Results for crystals of space group I-4 that contain arsenic: band gap and formation energy

This table holds calculated band gap and formation energy for 6 crystals of space group I-4 that contain arsenic. The calculations were done in ABINIT at the PBEsol level. Unlike the other columns, the mean atomic mass is taken from the formula, not from the calculations.

<table>
<tr><th>crystal</th><th>band gap (eV)</th><th>formation energy (eV/atom)</th><th>mean atomic mass (u)</th></tr>
<tr><td>BeHgSn2As4</td><td>0.000</td><td>−0.0596</td><td>93.34</td></tr>
<tr><td>BeSn2PbAs4</td><td>0.000</td><td>0.0635</td><td>94.17</td></tr>
<tr><td>BeCuSn2As4</td><td>0.000</td><td>−0.0537</td><td>76.21</td></tr>
<tr><td>Ga4InAs5</td><td>0.210</td><td>−0.2871</td><td>76.83</td></tr>
<tr><td>ZnBeSn2As4</td><td>0.372</td><td>−0.1514</td><td>76.44</td></tr>
<tr><td>Mg2HfSiAs4</td><td>0.909</td><td>−0.3259</td><td>69.36</td></tr>
</table>

As a rule, the band gap is smaller where the formation energy is higher, though the rule is not strict. One exception is ZnBeSn2As4. Its formation energy is higher than that of Ga4InAs5 (−0.1514 eV/atom against −0.2871 eV/atom), and still its band gap, at 0.372 eV, is larger than that of Ga4InAs5, at 0.210 eV. With PBEsol, calculated band gaps usually come out smaller than the measured values.